This table covers 8 elemental crystals. It gives their density and Drude plasma energy, calculated with rSCAN. The program was VASP 6.6.1.

```
crystal   density (g/cm³)  Drude plasma energy (eV)
Al (bcc)             2.76                    13.680
Al (hcp)             2.79                    12.783
Ir (fcc)            22.31                    10.675
Al (fcc)             2.81                    12.367
Au (fcc)            18.65                     9.121
Pt (fcc)            21.14                     8.769
Pd (fcc)            11.86                     7.291
Tc (fcc)            11.45                    10.699
```

The Drude plasma energy is highest for Al (bcc), 13.680 eV, and lowest for Pd, 7.291 eV. The Drude plasma energy and the density tend to move in opposite directions. A higher Drude plasma energy usually comes with a lower density.

An exception: Ir has a higher Drude plasma energy than Pd (10.675 eV against 7.291 eV). Its density is higher all the same (22.31 g/cm³ against 11.86 g/cm³). For the 3 crystals that contain aluminium, the Drude plasma energy averages 12.943 eV. The remaining crystals average 9.311 eV. Same Drude plasma energy, nearly: 10.675 eV for Ir, 10.699 eV for Tc. The density, however, is 22.31 g/cm³ and 11.45 g/cm³.